For 6 crystals that contain lanthanum, the band gaps were calculated with HSE06 using VASP. The results are given in the table below. These calculations were performed on structures previously relaxed with PBE. The mean atomic mass column was determined from the composition alone and did not depend on the calculations.

```
crystal            band gap (eV)  mean atomic mass (u)
LaScAl2O6 (P-3m1)            5.1                    33
La2YAlO6 (R-3)               6.2                    49
LaInCu2O4 (C2/m)             2.3                    56
La2WO6 (R-3)                 4.3                    62
LaTeCl (Pnma)                1.6                   101
LaTeBr (Pnma)                1.4                   115
```

The band gap was largest for La2YAlO6 (6.2 eV) and smallest for LaTeBr (1.4 eV). A tendency was seen for the band gap to be smaller in crystals with a higher mean atomic mass. For La2YAlO6 and LaScAl2O6, the relation was reversed: La2YAlO6 had the higher mean atomic mass (49 u, compared with 33 u), yet its band gap (6.2 eV) was larger than that of LaScAl2O6 (5.1 eV).